**The formation energy, density and mean nearest-neighbour distance of crystals of four elements**

What follows is a set of 9 crystals of four elements, with the formation energy, density and mean nearest-neighbour distance of each worked out by calculation with r2SCAN in the unnamed plane-wave code. These results do not reveal whether each crystal can be produced in practice. A few of them exist only on paper.

| crystal | structure | formation energy (eV/atom) | density (g/cm³) | mean nearest-neighbour distance (Å) |
|---|---|---|---|---|
| ZrHf3In6Au6 | I-42m | -0.33 | 13.063 | 3.01 |
| Th3Al2GaRh3 | Amm2 | -0.96 | 10.186 | 2.79 |
| RbLuAg8Sb4 | C2/m | -0.17 | 8.310 | 2.88 |
| Al6Ni3PtRu2 | P4/mmm | -0.77 | 7.974 | 2.53 |
| Ba2NbRuO6 | P4/mmm | -2.66 | 7.005 | 2.16 |
| InCuSnO4 | Pmc2_1 | -1.45 | 6.813 | 2.02 |
| Sr2LiReO6 | Fm-3m | -2.57 | 6.382 | 2.07 |
| Ti2AlPd2P | R3m | -0.68 | 5.984 | 2.53 |
| Al3CuP2S2 | P-4m2 | -0.85 | 2.889 | 2.32 |

For mean nearest-neighbour distance, ZrHf3In6Au6 sits at the upper end of the table with 3.01 Å and InCuSnO4 at the lower end with 2.02 Å. The formation energy and the mean nearest-neighbour distance move together for most of these crystals, a higher formation energy generally coming with a larger mean nearest-neighbour distance. The comparison of InCuSnO4 with Ba2NbRuO6 goes against the trend. With -1.45 eV/atom to -2.66 eV/atom, InCuSnO4 has the higher formation energy, but with 2.02 Å to 2.16 Å, its mean nearest-neighbour distance is the smaller of the two.